Using HSE06@PBE in GPAW, we obtained the band gaps of 9 crystals that contain arsenic. The table shows them. Structural relaxation was done separately, with LDA. Unlike the other columns, the mean atomic mass needs no calculation. The formula gives it.

| crystal | structure | mean atomic mass (u) | band gap (eV) |
|---|---|---|---|
| Ga4Sb2AsP | I-4 | 78.5 | 1.5 |
| In4AsP3 | Pmm2 | 78.4 | 1.2 |
| Al3In3As5P | P3m1 | 69.2 | 1.4 |
| AlGa4As5 | Cm | 68.0 | 1.7 |
| YZn3As2P | P-6m2 | 66.6 | 1.4 |
| Ga3As2P | P3m1 | 65.0 | 1.8 |
| Ga2AsP | P-4m2 | 61.3 | 1.8 |
| AlAs | wurtzite | 51.0 | 2.4 |
| Al3AsP2 | Imm2 | 36.3 | 2.1 |

The band gap is largest for AlAs, at 2.4 eV, and smallest for In4AsP3, at 1.2 eV. A trend links the two properties. When the band gap is larger, the mean atomic mass is usually lower. Ga4Sb2AsP and Al3In3As5P go against this trend. The band gap of Ga4Sb2AsP is larger (1.5 eV against 1.4 eV). Yet its mean atomic mass is higher: 78.5 u against 69.2 u. The 4 crystals that contain aluminium have a mean band gap of 1.9 eV. The others have a mean of 1.5 eV. The results do not establish that all these crystals can be prepared. A number of them are known only in theory.